### Results for crystals that contain oxygen: elastic constant C13 and elastic constant C33

Each row of the table is one of 10 crystals that contain oxygen. The columns hold elastic constant C13 and elastic constant C33, and these were computed in LAMMPS 22 Jul 2025 with rigid-ion Morse.

| crystal | C13 (GPa) | C33 (GPa) |
|---|---|---|
| Ba2CaSn3O9 (P-3m1) | 93 | 274.66 |
| ZrO2 (P4_2/mnm) | 183 | 484.53 |
| SiO2 (P4_12_12) | -5 | 40.89 |
| Mg2Zn3O5 (I-4m2) | 130 | 156.27 |
| BaSrZr2O6 (P4/mmm) | 77 | 387.84 |
| Ba2ZrTiO6 (P4/mmm) | 104 | 305.39 |
| Mg4SiSnO8 (I-4) | 103 | 146.14 |
| TiSi2SnO8 (P-4m2) | 93 | 125.04 |
| Mg4SiGeO8 (P3m1) | 65 | 311.91 |
| MgZn5O6 (P31m) | 118 | 167.29 |

The elastic constant C13 and the elastic constant C33 show no clear relation in this table. ZrO2 has the highest elastic constant C13 in the table, 183 GPa. At the other end, SiO2 has the lowest elastic constant C13, -5 GPa. It helps to look at a subset. Among the crystals, 4 contain silicon. Their mean elastic constant C13 is 64 GPa, against 118 GPa for the remaining ones.